### Crystals that contain sulfur: density, mean nearest-neighbour distance and minimum direct gap

This entry collects density, mean nearest-neighbour distance and minimum direct gap of 13 crystals that contain sulfur. We calculated everything with r2SCAN, using the unnamed plane-wave code. The column for mean atomic mass is just taken from the formula, no calculation involved.

| crystal | structure | density (g/cm³) | mean nearest-neighbour distance (Å) | minimum direct gap (eV) | mean atomic mass (u) |
|---|---|---|---|---|---|
| Pb3TeS2 | P-3m1 | 7.715 | 3.0440 | 0.847 | 135.6 |
| LuAgS2 | I4_1/amd | 6.840 | 2.6774 | 2.928 | 86.7 |
| Cd6TeSe3S2 | P2 | 6.015 | 2.6303 | 0.533 | 91.9 |
| Zn2Cd2TeSe2S | P3m1 | 5.316 | 2.5075 | 0.275 | 84.1 |
| Zn3HgS4 | P-4m2 | 5.181 | 2.3659 | 1.564 | 65.6 |
| Ba2HfS4 | I4/mmm | 4.994 | 2.6754 | 1.327 | 83.1 |
| Zn2Cd3Se2S3 | R3m | 4.938 | 2.4643 | 1.214 | 72.2 |
| ZrS2 | Pa-3 | 4.053 | 2.5920 | 0.761 | 51.8 |
| MgZn4SeS4 | R3m | 3.938 | 2.3545 | 2.221 | 49.3 |
| Mg3Cd3SeS5 | P3m1 | 3.655 | 2.4967 | 1.739 | 54.1 |
| TiSF2 | P4/mmm | 2.799 | 2.0366 | 0.343 | 29.5 |
| LiScS2 | R-3m | 2.688 | 2.5992 | 2.797 | 29.0 |
| CaS2 | I4/mmm | 2.376 | 2.3986 | 1.820 | 34.7 |

On the whole, crystals with a higher mean atomic mass also have a higher density, though not every pair follows this. Cd6TeSe3S2 and LuAgS2 don't fit this. The mean atomic mass of Cd6TeSe3S2 is higher (91.9 u vs. 86.7 u), but its density of 6.015 g/cm³ is lower than the 6.840 g/cm³ of LuAgS2. Why is Cd6TeSe3S2 less dense than LuAgS2 when its atoms are heavier? They take up more space, 25.4 Å³ per atom against 21.1 Å³, and density is simply mean atomic mass divided by volume per atom. Splitting the table: the 3 crystals that contain tellurium average 6.349 g/cm³ in density, the rest 4.146 g/cm³. Pb3TeS2 comes out with the highest density, 7.715 g/cm³. The lowest density belongs to CaS2, at 2.376 g/cm³.